Calculations with PBEsol+SOC in VASP 6.6.1 were carried out for 8 point defects in crystals that contain titanium. The table gives the resulting maximum atomic orbital moment and maximum atomic spin moment. The atomic positions and cell parameters were fixed at the result of a preceding relaxation with r2SCAN.

```
crystal	crystal structure	defect	max. orbital moment of an atom (μB)	max. spin moment of an atom (μB)
TiRu	CsCl type	12.5% Mn	0.054	3.3
TiAlCu2	Heusler	25% V	0.033	1.6
PbTiO3	P4mm	V-doped, cell of 40 atoms	0.035	0.9
SrTiO3	I4/mcm	Co-doped, cell of 40 atoms	0.391	0.7
TiO2	rutile	25% La	0.001	0.6
Zr3TiO8	I-42m	Zr vacancy (8-fold site), cell of 23 atoms	0.004	0.5
Ba2TiSnO6	Fm-3m	4.17% P	0.004	0.3
TiZnO3	R-3	In-doped, cell of 40 atoms	0.003	0.3
```

A larger maximum atomic spin moment mostly goes together with a larger maximum atomic orbital moment in this table. The tendency does not hold for TiO2 with 25% La and Ba2TiSnO6 with 4.17% P: with 0.6 μB the maximum atomic spin moment of TiO2 with 25% La is larger than the 0.3 μB of Ba2TiSnO6 with 4.17% P, while the maximum atomic orbital moment of TiO2 with 25% La, 0.001 μB, is smaller than that of Ba2TiSnO6 with 4.17% P, 0.004 μB. The tendency likewise fails for TiAlCu2 with 25% V relative to Co-doped SrTiO3. With values of 1.6 μB and 0.7 μB, the maximum atomic spin moment of TiAlCu2 with 25% V is larger, whereas its maximum atomic orbital moment (0.033 μB) is smaller than that of Co-doped SrTiO3 (0.391 μB).